**Change in volume per atom, gap between filled and empty levels and distance to the site's neighbours across point defects in crystals that contain sulfur**

This brief covers 8 point defects in crystals that contain sulfur. Their change in volume per atom, gap between filled and empty levels and distance to the site's neighbours, as listed in the table, were calculated with HSE06+D3(BJ) in the unnamed plane-wave code.

```
crystal  crystal structure                      defect  change in volume (%)  gap between filled and empty levels (eV)  mean distance to neighbours (Å)
SiS2                P2_1/c  Ge-doped, cell of 36 atoms                  0.50                                      3.87                           2.2116
GeS2              P4_2/nmc  Si-doped, cell of 24 atoms                 −0.72                                      2.40                           2.1415
S                   P3_221  Co-doped, cell of 27 atoms                 −1.99                                      1.90                           2.2385
SnS2                P6_3mc  Te-doped, cell of 54 atoms                  0.44                                      1.47                           2.6273
Bi3Te2S              P-3m1  Sb-doped, cell of 36 atoms                 −0.39                                      0.08                           3.0501
HfS3                P2_1/m   I-doped, cell of 32 atoms                  0.83                                      0.00                           2.8579
NbS3                   P-1  Zr-doped, cell of 32 atoms                 −0.67                                      0.00                           2.5719
TiS2             CdI2 type  Sb-doped, cell of 27 atoms                 −0.38                                      0.00                           2.7936
```

In general, the distance to the site's neighbours is smaller where the gap between filled and empty levels is larger, although the trend is not strict. The tendency does not hold for Sb-doped Bi3Te2S compared with Zr-doped NbS3. Although the gap between filled and empty levels of Sb-doped Bi3Te2S is larger, 0.08 eV as opposed to 0.00 eV, its distance to the site's neighbours of 3.0501 Å is larger than the 2.5719 Å of Zr-doped NbS3. Among the crystals listed, Sb-doped Bi3Te2S has the largest distance to the site's neighbours (3.0501 Å) and Si-doped GeS2 the smallest (2.1415 Å).